For 11 crystals of two elements, the basal-plane phonon-limited resistivity at 300 K and product of resistivity and mean free path were calculated with r2SCAN using the unnamed code, and the results are collected in the table below.

```
crystal,structure,basal-plane phonon-limited resistivity at 300 K (μΩ cm),resistivity × mean free path (×10⁻¹⁶ Ω m²)
BaSi2,CdI2 type,28.0,27.5
Al5Mo,R32,19.8,19.3
SnSb,I4mm,7.8,14.6
Ti2Pd,I4/mmm,13.8,11.3
Nb2Pd,P4/nmm,19.0,10.0
NbAu3,P4/mmm,11.4,9.6
TiAl,P4/mmm,14.5,9.2
Nb2Mo3,I4/mmm,5.0,8.1
Al5Ag,P4/mmm,3.8,7.1
CuPt2,I4/mmm,10.0,6.0
PtRu,P4/nmm,7.8,5.6
```

If the crystals are compared in pairs, the one with the larger product of resistivity and mean free path usually also has the higher basal-plane phonon-limited resistivity at 300 K. SnSb and TiAl go against this tendency. The product of resistivity and mean free path is larger for SnSb (14.6 ×10⁻¹⁶ Ω m²) than for TiAl (9.2 ×10⁻¹⁶ Ω m²), whereas the basal-plane phonon-limited resistivity at 300 K of SnSb, 7.8 μΩ cm, is lower than that of TiAl, 14.5 μΩ cm. Nb2Mo3 and CuPt2 also go against the trend. The product of resistivity and mean free path of Nb2Mo3 is larger than that of CuPt2 (8.1 ×10⁻¹⁶ Ω m² and 6.0 ×10⁻¹⁶ Ω m² respectively), but the basal-plane phonon-limited resistivity at 300 K of Nb2Mo3, at 5.0 μΩ cm, is lower than the 10.0 μΩ cm found for CuPt2. The largest product of resistivity and mean free path here is that of BaSi2, 27.5 ×10⁻¹⁶ Ω m², and the smallest is found for PtRu, 5.6 ×10⁻¹⁶ Ω m².